### Calculated electron affinity, ionisation energy and minimum direct gap of films with (010) faces

The following table brings together 12 films with (010) faces, with electron affinity, ionisation energy and minimum direct gap for each, as calculated with PBE+D3 in the program GPAW. Before these calculations, the crystal structures had been relaxed with a different method, PBEsol.

```
crystal           crystal structure                    film  electron affinity (eV)  ionisation energy (eV)  minimum direct gap (eV)
AlHO2(010)                     Pnma                   7.1 Å                     2.5                   6.498                    3.965
GeTe2O6(010)                 P2_1/c                   6.9 Å                     3.7                   6.437                    2.753
Li2AlGaO4(010)                 C2/m                   7.1 Å                     3.1                   5.763                    2.675
Al2GaP3(010)                      –  12 Å, P at the surface                     4.3                   5.571                    1.794
Cd3TeSeS(010)                    Cm                   8.7 Å                     4.1                   5.620                    1.528
Ga5AsP4(010)                     Cm                   7.8 Å                     4.1                   5.292                    1.472
AlGaPN(010)                      Cm                   5.2 Å                     3.9                   5.189                    1.285
GaInN2(010)                  Pmc2_1                   5.8 Å                     4.2                   5.195                    1.001
AlGaInSb3(010)                   Cm                  13.3 Å                     3.7                   4.444                    0.874
Ga3InSbAs3(010)                  Cm                  10.4 Å                     4.1                   4.818                    0.754
Al3Ga2As3P2(010)                 Cm                   5.9 Å                     5.0                   5.359                    0.671
BiSbTe2Se(010)                   Cm                   8.5 Å                     4.0                   4.464                    0.585
```

There is a general trend linking the two properties. Crystals whose ionisation energy is higher mostly have a minimum direct gap that is larger too. Al3Ga2As3P2(010) and AlGaPN(010) go against the tendency: Al3Ga2As3P2(010) has the higher ionisation energy of the two (5.359 eV against 5.189 eV), while its minimum direct gap is smaller (0.671 eV against 1.285 eV).